**Calculated bulk modulus and volume per atom for crystals that contain oxygen**

For 6 crystals that contain oxygen, the bulk modulus and volume per atom were calculated with r2SCAN using VASP 6.6.1, and the results are collected below.

```
crystal,structure,bulk modulus (GPa),volume per atom (Å³)
SiO2,rutile,312.5,7.796
CoPtO2,R-3m,265.3,10.272
MgAl4CdO8,F-43m,201.9,10.007
SrNb2PbO6,Fm-3m,192.4,13.270
BiO2,rutile,137.5,15.408
Sr6SiGeO2,P4/mmm,52.1,25.708
```

Sr6SiGeO2 has the largest volume per atom in the table, at 25.708 Å³, and SiO2 the smallest, at 7.796 Å³. The bulk modulus mostly falls as the volume per atom rises. It does not hold for CoPtO2 and MgAl4CdO8. Here the crystal with the larger volume per atom, CoPtO2 (10.272 Å³ against 10.007 Å³), is also the one whose bulk modulus is higher (265.3 GPa against 201.9 GPa).